# Table: lattice parameter a, minimum optical phonon frequency, minimum direct gap and maximum zone-centre phonon frequency without LO shift of crystals of space group Imm2

The table below lists the lattice parameter a, minimum optical phonon frequency, minimum direct gap and maximum zone-centre phonon frequency without LO shift of 6 crystals of space group Imm2, calculated with PBE+D3(BJ) in CP2K 2026.2.

| crystal | a (Å) | min. optical phonon at Γ (cm⁻¹) | minimum direct gap (eV) | max. phonon at Γ, no LO shift (cm⁻¹) |
|---|---|---|---|---|
| AlGa2Sb3 | 4.3701 | 61.9 | 0.440 | 318 |
| Al2GaSbAs2 | 4.1275 | -34.1 | 1.082 | 353 |
| AlGa2As3 | 4.0323 | 96.4 | 0.854 | 363 |
| Al2InSbAs2 | 4.2010 | 48.1 | 0.584 | 348 |
| AlGaInP3 | 3.9535 | 76.6 | 1.474 | 434 |
| GaIn2AsP2 | 4.1291 | 64.1 | 0.458 | 357 |

The highest maximum zone-centre phonon frequency without LO shift here is that of AlGaInP3, 434 cm⁻¹, and the lowest is found for AlGa2Sb3, 318 cm⁻¹. As the lattice parameter a becomes larger, the maximum zone-centre phonon frequency without LO shift mostly becomes lower, with some exceptions. The trend does not hold everywhere. Compare GaIn2AsP2 and Al2GaSbAs2, with a lattice parameter a of 4.1291 Å and 4.1275 Å respectively. Although GaIn2AsP2 has the larger lattice parameter a, its maximum zone-centre phonon frequency without LO shift of 357 cm⁻¹ is higher than the 353 cm⁻¹ found for Al2GaSbAs2. Of the crystals in the table, 3 contain antimony. Their mean maximum zone-centre phonon frequency without LO shift is 340 cm⁻¹, whereas that of the rest is 385 cm⁻¹. When reading the phonon frequencies, treat any negative value as an imaginary frequency. Such a frequency indicates that this form of the structure is not stable.